The table lists Fermi velocity, lattice parameter c and volume per atom for 8 crystals of the WC type, calculated with PBE in VASP.

| crystal | mean Fermi velocity (×10⁵ m/s) | c (Å) | volume per atom (Å³) |
|---|---|---|---|
| BP | 14.14 | 2.67 | 10.40 |
| CrP | 3.68 | 3.00 | 12.26 |
| MoP | 6.01 | 3.19 | 14.53 |
| WP | 6.59 | 3.21 | 14.66 |
| TiSe | 2.29 | 3.40 | 17.25 |
| TiCo | 2.18 | 3.78 | 13.57 |
| CuRu | 3.57 | 4.38 | 13.13 |
| TiAg | 2.56 | 4.90 | 17.28 |

The highest Fermi velocity belongs to BP (14.14 ×10⁵ m/s), the lowest to TiCo (2.18 ×10⁵ m/s). A higher Fermi velocity tends to go with a smaller lattice parameter c. WP and CrP break the pattern. The Fermi velocity of WP is higher (6.59 ×10⁵ m/s against 3.68 ×10⁵ m/s), but its lattice parameter c is larger (3.21 Å against 3.00 Å). For the 4 crystals that contain phosphorus, the mean Fermi velocity comes to 7.61 ×10⁵ m/s. The remaining crystals give 2.65 ×10⁵ m/s. Fermi velocity rises at each step down the group: CrP 3.68 ×10⁵ m/s, MoP 6.01 ×10⁵ m/s, WP 6.59 ×10⁵ m/s.